**Table of bulk modulus, longitudinal speed of sound, Debye temperature and volume per atom for crystals of two elements**

The table below lists the calculated bulk modulus, longitudinal speed of sound, Debye temperature and volume per atom of 11 crystals of two elements, obtained with SevenNet-l3i5 in SevenNet 0.13.0.

```
crystal   structure  bulk modulus (GPa)  longitudinal speed of sound (km/s)  elastic Debye temperature (K)  volume per atom (Å³)
Mg2Bi        I4/mmm               41.28                                 3.1                          144.8                25.726
TaMo           Cmmm              228.35                                 4.7                          250.6                17.003
La2O3         P-3m1              111.61                                 4.9                          290.8                16.606
AuPd3    Cu3Au type              157.44                                 4.0                          246.6                16.058
Pd3Pt    Cu3Au type              189.01                                 4.4                          273.4                15.464
GeO2         P3_221               38.85                                 4.3                          344.1                14.408
ZrCo3    Cu3Au type              179.86                                 5.3                          320.0                13.222
NiIr         P4/mmm              260.51                                 4.9                          354.9                12.686
CoCu3          Pmmm              191.14                                 5.5                          375.2                11.597
CoCu        WC type              198.75                                 5.7                          409.2                11.428
Fe4N          Pm-3m              549.22                                 8.9                          416.5                10.121
```

The Debye temperature ranges from 144.8 K for Mg2Bi up to 416.5 K for Fe4N. If the rows are compared pairwise, the one with the higher Debye temperature usually has the smaller volume per atom. TaMo runs against this trend. Its Debye temperature is higher than that of AuPd3 (250.6 K against 246.6 K), yet its volume per atom is larger (17.003 Å³ against 16.058 Å³). If only the 3 crystals that contain cobalt are taken, the mean Debye temperature is 368.1 K. Without them it is 290.2 K.